### Formation energy, lattice parameter a and band gap for a set of crystals of space group Fm-3m

For 6 crystals of space group Fm-3m, the table gives the formation energy, lattice parameter a and band gap. The calculations used revPBE as implemented in SIESTA 5.4.2.

| crystal | formation energy (eV/atom) | a (Å) | band gap (eV) |
|---|---|---|---|
| Sr2TiTaO6 | −2.9945 | 8.06 | 0.0 |
| Na2YAuF6 | −2.6973 | 9.26 | 1.1 |
| Na2YAuI6 | −1.0965 | 12.03 | 1.4 |
| Na2YAuBr6 | −1.4045 | 11.23 | 1.9 |
| Na2YAuCl6 | −1.6390 | 10.69 | 2.2 |
| HfSnPb2O6 | −1.8232 | 8.36 | 2.4 |

The formation energy and the lattice parameter a tend to rise together. Compare HfSnPb2O6 and Na2YAuF6. The formation energy is −1.8232 eV/atom for HfSnPb2O6 and −2.6973 eV/atom for Na2YAuF6. The lattice parameter a of HfSnPb2O6, 8.36 Å, is nevertheless smaller than that of Na2YAuF6, 9.26 Å. Of all entries, Na2YAuI6 has the highest formation energy (−1.0965 eV/atom). Sr2TiTaO6 has the lowest (−2.9945 eV/atom). Whether every crystal here can be made is not shown by calculations of this kind. Some of them exist only on paper.